# Calculated shear modulus, mean nearest-neighbour distance and Debye temperature of crystals of space group P-1

The table lists shear modulus, mean nearest-neighbour distance and Debye temperature for 8 crystals of space group P-1, calculated with MACE-MPA-0 in MACE.

```
crystal         shear modulus (GPa)  mean nearest-neighbour distance (Å)  elastic Debye temperature (K)
Sc8GaInN10                   129.89                                2.221                            748
Hf2SiSnO8                     93.22                                1.900                            509
HfSiGe2O8                    128.10                                1.857                            673
MgGe2O5                       78.90                                1.837                            605
ZrSi2GeO8                    134.34                                1.822                            805
HfSi2GeO8                    143.99                                1.820                            743
Li3ScMo2As2O14                35.59                                1.819                            437
TiSi2GeO8                    157.19                                1.803                            919
```

Crystals with a higher shear modulus mostly have a higher Debye temperature as well. Compare Hf2SiSnO8 and MgGe2O5: the shear modulus is higher for Hf2SiSnO8 (93.22 GPa, against 78.90 GPa), but the Debye temperature is lower (509 K, against 605 K). The Debye temperature is highest for TiSi2GeO8, at 919 K, and lowest for Li3ScMo2As2O14, at 437 K.